### Minimum direct gap and ionisation energy for a set of films with (0001) faces

The table below lists the minimum direct gap and ionisation energy of 9 films with (0001) faces, as calculated with LDA in CP2K. The crystal structures had been relaxed with PBEsol before these calculations were made.

```
crystal	crystal structure	film	minimum direct gap (eV)	ionisation energy (eV)
InCu3O2(0001)	R-3m	13.0 Å	0.306	4.7
Ge3N4(0001)	P6_3/m	6.2 Å	1.202	6.5
GaInO3(0001)	R-3	18.8 Å	1.608	6.7
Si3N4(0001)	P6_3/m	7.3 Å	1.974	6.2
Y2O3(0001)	R-3c	12.5 Å	2.557	3.8
K3Sb(0001)	P6_3/mmc	16.0 Å	0.522	2.6
In2S3(0001)	R-3c	5.9 Å	1.190	6.1
Sc2O3(0001)	P-3m1	22.2 Å	3.949	7.3
AlGaO3(0001)	R-3	8.8 Å	3.653	7.0
```

As a rule, though not without exceptions, the ionisation energy is higher for those crystals whose minimum direct gap is larger. An exception to this is found in Y2O3(0001) and Ge3N4(0001). The minimum direct gap of Y2O3(0001) is larger (2.557 eV against 1.202 eV), yet its ionisation energy is lower, at 3.8 eV compared with 6.5 eV. The minimum direct gap ranges from 0.306 eV for InCu3O2(0001) to 3.949 eV for Sc2O3(0001).